In the table below, 10 crystals that contain silver are listed together with their density, band gap and volume per atom, which were calculated with PBE0 using VASP. The values of the mean atomic mass follow directly from the chemical formula and are not calculated results.

```
crystal             density (g/cm³)  band gap (eV)  volume per atom (Å³)  mean atomic mass (u)
CdAgAuSiSe4 (I-4)               6.2          1.603                 25.55                    95
Ga2CuAgSe4 (I-4)                5.5          1.974                 23.49                    78
CdCuAgSiSe4 (I-4)               5.4          2.052                 24.17                    78
AlCd2AgTe4 (I-42m)              5.5          2.363                 32.97                   109
AlAgTe2 (I-42d)                 5.3          2.699                 30.72                    98
Al2CuAgTe4 (I-4)                5.2          2.714                 29.12                    92
LiCdAgSiSe4 (I-4)               4.8          2.782                 24.82                    71
AlAg2BSe4 (I-4)                 5.4          3.049                 21.84                    71
Mg2AlAgSe4 (I-42m)              4.1          3.517                 25.49                    62
Mg2GaAgS4 (I-42m)               3.3          3.971                 22.14                    44
```

Of the crystals listed, Mg2GaAgS4 has the largest band gap, at 3.971 eV, and CdAgAuSiSe4 the smallest, at 1.603 eV. Crystals with a larger band gap mostly have a lower density. AlAg2BSe4 and Al2CuAgTe4 run against this tendency. Although AlAg2BSe4 has the larger band gap (3.049 eV, compared with 2.714 eV for Al2CuAgTe4), its density of 5.4 g/cm³ is higher than the 5.2 g/cm³ of Al2CuAgTe4. Averaged over the 4 crystals that contain cadmium, the band gap is 2.200 eV, and averaged over the others, 2.987 eV.